### Calculated values of volume per atom, density and minimum direct gap for crystals of space group R3m

I ran PBE calculations in VASP for 9 crystals of space group R3m, and the table gives the volume per atom, density and minimum direct gap that came out of them.

\begin{tabular}{lrrr}
\hline
crystal & volume per atom (Å³) & density (g/cm³) & minimum direct gap (eV) \\
\hline
K3Li3AsP & 28.03 & 1.807 & 1.2 \\
CaTiO3 & 11.93 & 3.784 & 3.1 \\
LiCuBrF & 18.22 & 3.860 & 0.8 \\
Al3Ga2As4P & 23.05 & 3.970 & 0.9 \\
ZrSn3TeS7 & 25.75 & 4.296 & 0.4 \\
ZrAlAg2BO6 & 13.42 & 4.957 & 1.0 \\
Sc2AlInN4 & 11.15 & 5.357 & 1.6 \\
Cd4Te3Se & 34.59 & 5.469 & 0.3 \\
HfSi4GeN8 & 9.64 & 5.850 & 1.5 \\
\hline
\end{tabular}

I find the largest volume per atom for Cd4Te3Se, 34.59 Å³, and the smallest for HfSi4GeN8, 9.64 Å³. A larger volume per atom usually goes with a smaller minimum direct gap here. K3Li3AsP and LiCuBrF go against this: with 28.03 Å³ against 18.22 Å³, K3Li3AsP has the larger volume per atom, while its minimum direct gap (1.2 eV) is larger than that of LiCuBrF (0.8 eV).